**Computed distance to the site's neighbours, density of states near the Fermi level and change in volume per atom of point defects in crystals that contain zirconium**

The table below contains 11 point defects in crystals that contain zirconium. For each of them it gives the distance to the site's neighbours, density of states near the Fermi level and change in volume per atom, which were calculated with PBEsol using Quantum ESPRESSO 7.5.

| crystal | crystal structure | defect | mean distance to neighbours (Å) | DOS within 0.4 eV of the Fermi level (states/eV per atom) | change in volume (%) |
|---|---|---|---|---|---|
| ZrTiN2 | P-6m2 | Nb-doped, cell of 36 atoms | 2.19 | 0.3 | -0.72 |
| ZrHf2CN2 | I4mm | 25% Ti | 2.24 | 0.3 | -2.44 |
| Zr2HfN3 | P-3m1 | 16.7% O | 2.31 | 0.3 | -0.07 |
| Zr2Hf2TiN5 | R-3m | 20% B | 2.33 | 0.4 | 4.01 |
| Zr3Ta4C7 | C2/m | 14.3% P | 2.47 | 0.3 | 6.18 |
| ZrHfN2 | P-6m2 | Pb-doped, cell of 36 atoms | 2.48 | 0.3 | 2.37 |
| Zr2N | P4_2/mnm | Sn-doped, cell of 24 atoms | 2.51 | 0.5 | 0.62 |
| ZrHfTi2Si8 | Pm | W-doped, cell of 24 atoms | 2.70 | 0.4 | -0.41 |
| ZrAl3 | I4/mmm | 16.7% Ga | 2.91 | 0.3 | -0.56 |
| ZrZn2 | cubic Laves | Nb-doped, cell of 24 atoms | 3.01 | 0.9 | -1.11 |
| Zr2Ir | I4/mcm | V-doped, cell of 24 atoms | 3.17 | 1.2 | -1.86 |

Of all crystals in the table, Zr3Ta4C7 with 14.3% P has the largest change in volume per atom (6.18 %) and ZrHf2CN2 with 25% Ti the smallest (-2.44 %). Comparing the change in volume per atom with the density of states near the Fermi level across the table, no clear pattern appears.